### Films with (010) faces: calculated electron affinity and band gap

The table lists the electron affinity and band gap of 14 films with (010) faces, as calculated at the PBE0@PBE level with GPAW. The calculations were based on structures relaxed in advance with PBE.

| crystal | crystal structure | film | electron affinity (eV) | band gap (eV) |
|---|---|---|---|---|
| ZrO2(010) | P2_1/c | 7.9 Å | 0.990 | 4.30 |
| YF3(010) | Pnma | 6.9 Å | 1.213 | 10.12 |
| SiO2(010) | Cc | 4.4 Å | 2.022 | 8.02 |
| Na2Te(010) | Pnma | 9.6 Å | 2.093 | 3.02 |
| ZrHfO4(010) | Pc | 15.9 Å | 2.446 | 6.41 |
| Li3Zn2SbO6(010) | C2/m | 4.6 Å | 2.740 | 4.51 |
| GeSnN2(010) | Ima2 | 7.8 Å | 2.754 | 2.55 |
| BaSeS(010) | Cc | 4.9 Å | 2.818 | 3.50 |
| AlIn2As2P(010) | Cm | 4.2 Å | 3.000 | 3.16 |
| Ga3SbAsP(010) | Cm | 4.1 Å | 3.085 | 2.85 |
| Ge5Te3SeS(010) | Cm | 8.2 Å | 3.547 | 1.93 |
| Zn2CdSe3(010) | Imm2 | 18.7 Å | 4.021 | 2.69 |
| Ge2SnN4(010) | P2_1/m | 8.1 Å | 5.148 | 1.82 |
| Zn2CdO3(010) | Imm2 | 20.4 Å | 5.499 | 2.29 |

The largest band gap in the table is found for YF3(010) (10.12 eV), and the smallest for Ge2SnN4(010) (1.82 eV). A tendency is observed for the band gap to be smaller where the electron affinity is larger.

Not every pair fits. For SiO2(010) the electron affinity is 2.022 eV and the band gap is 8.02 eV. For ZrO2(010) they are 0.990 eV and 4.30 eV. The band gap of SiO2(010) is larger, although its electron affinity is larger. A further exception is observed for Li3Zn2SbO6(010) and Na2Te(010): the electron affinity of Li3Zn2SbO6(010) is larger (2.740 eV against 2.093 eV), but its band gap is larger than that of Na2Te(010) (4.51 eV against 3.02 eV). A mean band gap of 2.10 eV is obtained for the 3 crystals that contain germanium, compared with 4.62 eV for the rest.